Calculated values only: density and mean nearest-neighbour distance of 11 crystals that contain carbon, obtained with VASP 6.6.1 at the PBEsol level. The mean atomic mass is not a calculated result. It follows directly from the formula.

| crystal | structure | density (g/cm³) | mean nearest-neighbour distance (Å) | mean atomic mass (u) |
|---|---|---|---|---|
| TiWCN | P-3m1 | 10.58 | 2.15 | 64.4 |
| SiC | Iba2 | 3.35 | 1.74 | 20.0 |
| Ta2Nb3VC6 | C2/m | 9.90 | 2.17 | 63.6 |
| Ti2VCN2 | I4mm | 5.62 | 2.06 | 31.1 |
| Si3Ge2PbC2 | R3m | 5.91 | 2.15 | 57.6 |
| Ga2CS | R-3m | 5.87 | 2.27 | 45.9 |
| YIn3C3 | P6_3/mmc | 6.96 | 2.30 | 67.1 |
| CO2 | P6_322 | 2.78 | 1.38 | 14.7 |
| ZrTaC2 | P-3m1 | 10.42 | 2.26 | 74.0 |
| MgC2 | rutile | 2.13 | 1.55 | 16.1 |
| Hf5AlSiC3 | R3m | 10.86 | 2.37 | 98.4 |

The density mostly follows the mean atomic mass: the higher the one, the higher the other, with some exceptions. Compare YIn3C3 with TiWCN. The mean atomic mass of YIn3C3 is 67.1 u, that of TiWCN 64.4 u, and yet the density of YIn3C3 (6.96 g/cm³) is lower than that of TiWCN (10.58 g/cm³).

More room per atom (15.994 Å³ against 10.113 Å³) makes YIn3C3 less dense than TiWCN, even though its atoms are heavier. That follows from density being mean atomic mass divided by volume per atom. The density ranges from 2.13 g/cm³ for MgC2 to 10.86 g/cm³ for Hf5AlSiC3.